## Minimum optical phonon frequency, formation energy, density and mean nearest-neighbour distance for a set of crystals that contain copper

For 11 crystals that contain copper, minimum optical phonon frequency, formation energy, density and mean nearest-neighbour distance were computed with SIESTA 5.4.2 at the WC level and are collected below.

| crystal | min. optical phonon at Γ (cm⁻¹) | formation energy (eV/atom) | density (g/cm³) | mean nearest-neighbour distance (Å) |
|---|---|---|---|---|
| CuSn4 (Ccce) | 40.0 | 0.01 | 7.50 | 2.78 |
| Li3Cu (Cu3Au type) | 190.1 | 0.08 | 2.39 | 2.75 |
| CuAgSn2 (Pnnm) | 18.4 | 0.05 | 8.20 | 2.68 |
| TlCuTe2 (P-4m2) | 36.2 | 0.01 | 6.87 | 2.67 |
| CuAuI2 (P3m1) | 18.5 | -0.05 | 7.01 | 2.65 |
| NiCuSn2 (Pnnm) | 51.9 | -0.08 | 8.55 | 2.56 |
| GaCuSe2 (I-42d) | 48.7 | -0.41 | 5.46 | 2.42 |
| CdCuS2 (C2/m) | 59.6 | -0.31 | 5.41 | 2.38 |
| Ga3CuP2Se2 (P-4m2) | 53.0 | -0.39 | 4.79 | 2.38 |
| CuSbSeO (R3m) | 41.6 | -0.40 | 6.22 | 2.26 |
| CuBiNF (P3m1) | 15.4 | -0.25 | 7.47 | 2.04 |

Among all entries, Li3Cu has the highest minimum optical phonon frequency at 190.1 cm⁻¹, while CuBiNF has the lowest at 15.4 cm⁻¹. Crystals with a higher density tend to have a lower minimum optical phonon frequency. Compared with TlCuTe2, NiCuSn2 has a higher density (8.55 g/cm³ versus 6.87 g/cm³) and yet a higher minimum optical phonon frequency (51.9 cm⁻¹ versus 36.2 cm⁻¹).